For 9 point defects in crystals that contain niobium, the table gives the substitution energy and change in volume per atom as we calculate them with PBEsol, using Quantum ESPRESSO.

| crystal | crystal structure | defect | substitution energy (eV) | change in volume (%) |
|---|---|---|---|---|
| TaNb3N4 | P-6m2 | F-doped, cell of 32 atoms | 2.5 | 1.403 |
| HfNbC2 | R-3m | Zr-doped, cell of 28 atoms | -0.5 | 1.065 |
| Nb3Ge | Pm-3n | Sb-doped, cell of 32 atoms | 0.1 | 1.061 |
| TaNbCr4 | F-43m | Hf-doped, cell of 24 atoms | 0.0 | 0.793 |
| YNbNi2Sn2 | R3m | Ca-doped, cell of 24 atoms | 1.2 | 0.504 |
| Ti4NbN5 | C2/m | O-doped, cell of 30 atoms | -1.4 | 0.308 |
| NbP | Imm2 | Se-doped, +0.75% biaxial strain in the (100) plane, cell of 36 atoms | 0.4 | 0.191 |
| NbMnO4 | Cmmm | W-doped, cell of 36 atoms | 2.1 | -0.288 |
| Nb3Al | Pm-3n | Mo-doped, cell of 32 atoms | 0.0 | -0.534 |

The substitution energy ranges from -1.4 eV for O-doped Ti4NbN5 to 2.5 eV for F-doped TaNb3N4. In this table, substitution energy and change in volume per atom show no clear relation. The defects are neutral, and their energies refer to atoms exchanged with the pure elements.